### Computed density and volume per atom of selected elemental crystals

This table collects calculated density and volume per atom for 14 elemental crystals. All values come from PBEsol calculations carried out in VASP.

```json
[
  {"crystal": "Yb (Pm-3m)", "density (g/cm³)": 8.48, "volume per atom (Å³)": 33.9},
  {"crystal": "Y (fcc)", "density (g/cm³)": 4.82, "volume per atom (Å³)": 30.6},
  {"crystal": "Sb (Pm-3m)", "density (g/cm³)": 6.98, "volume per atom (Å³)": 28.9},
  {"crystal": "Li (P4_132)", "density (g/cm³)": 0.52, "volume per atom (Å³)": 22.1},
  {"crystal": "Li (P6_3/mmc)", "density (g/cm³)": 0.57, "volume per atom (Å³)": 20.1},
  {"crystal": "Al (I4_1/amd)", "density (g/cm³)": 2.38, "volume per atom (Å³)": 18.8},
  {"crystal": "Si (Ia-3)", "density (g/cm³)": 2.59, "volume per atom (Å³)": 18.0},
  {"crystal": "Si (Cmce)", "density (g/cm³)": 2.82, "volume per atom (Å³)": 16.6},
  {"crystal": "Rh (Pm-3m)", "density (g/cm³)": 10.93, "volume per atom (Å³)": 15.6},
  {"crystal": "V (Pm-3m)", "density (g/cm³)": 6.02, "volume per atom (Å³)": 14.1},
  {"crystal": "Os (hcp)", "density (g/cm³)": 22.71, "volume per atom (Å³)": 13.9},
  {"crystal": "Cr (Pm-3n)", "density (g/cm³)": 7.66, "volume per atom (Å³)": 11.3},
  {"crystal": "Ni (bcc)", "density (g/cm³)": 9.40, "volume per atom (Å³)": 10.4},
  {"crystal": "Be (Fmmm)", "density (g/cm³)": 1.69, "volume per atom (Å³)": 8.8}
]
```

At one end of the range stands Yb, with a volume per atom of 33.9 Å³. At the other stands Be, with 8.8 Å³. Sorting the crystals by density leaves the volume per atom without any clear pattern. The relation used throughout is that density equals mean atomic mass divided by volume per atom. For mass in u and volume in Å³, multiplication by 1.6605 yields g/cm³.